The table lists the density, band gap and mean nearest-neighbour distance of 15 crystals that contain oxygen. All values were calculated with PBEsol in the unnamed code.

| crystal | structure | density (g/cm³) | band gap (eV) | mean nearest-neighbour distance (Å) |
|---|---|---|---|---|
| LiAl5O8 | Pmna | 3.61 | 4.94 | 1.828 |
| Li3AsO4 | Pmn2_1 | 3.18 | 4.39 | 1.795 |
| La3LuAl4O12 | Im-3m | 7.06 | 3.34 | 2.025 |
| LaNbO4 | C2/m | 4.96 | 3.22 | 1.989 |
| YVO4 | I4_1/amd | 4.29 | 2.93 | 1.804 |
| ZrHfTi2O8 | Amm2 | 6.59 | 2.40 | 1.978 |
| TiSnPb2O6 | Amm2 | 8.58 | 2.21 | 2.041 |
| In2O3 | Pnma | 7.76 | 0.34 | 2.132 |
| TiW3O8 | P2/m | 9.30 | 0.00 | 1.964 |
| PtO2 | rutile | 11.57 | 0.00 | 1.977 |
| HfTa3Se7O | Pmm2 | 7.93 | 0.00 | 2.400 |
| TiTaO4 | Pnc2 | 7.37 | 0.00 | 1.956 |
| Ca2ZrRuO6 | I4/m | 5.06 | 0.00 | 2.069 |
| Zn3CdO4 | P4/mmm | 7.27 | 0.00 | 2.089 |
| Sr3Cu2PbO6 | Cm | 6.69 | 0.00 | 2.119 |

Look at the density and the band gap side by side. Where the density is higher, the band gap is mostly smaller. One exception is TiSnPb2O6 against Ca2ZrRuO6. TiSnPb2O6 has the higher density (8.58 g/cm³ against 5.06 g/cm³). Yet its band gap is larger: 2.21 eV against 0.00 eV. ZrHfTi2O8 and Sr3Cu2PbO6 have nearly the same density: 6.59 g/cm³ and 6.69 g/cm³. Their band gap differs clearly: 2.40 eV against 0.00 eV.

Calculations of this kind do not show whether all of these crystals can be made. Some of them exist only on paper.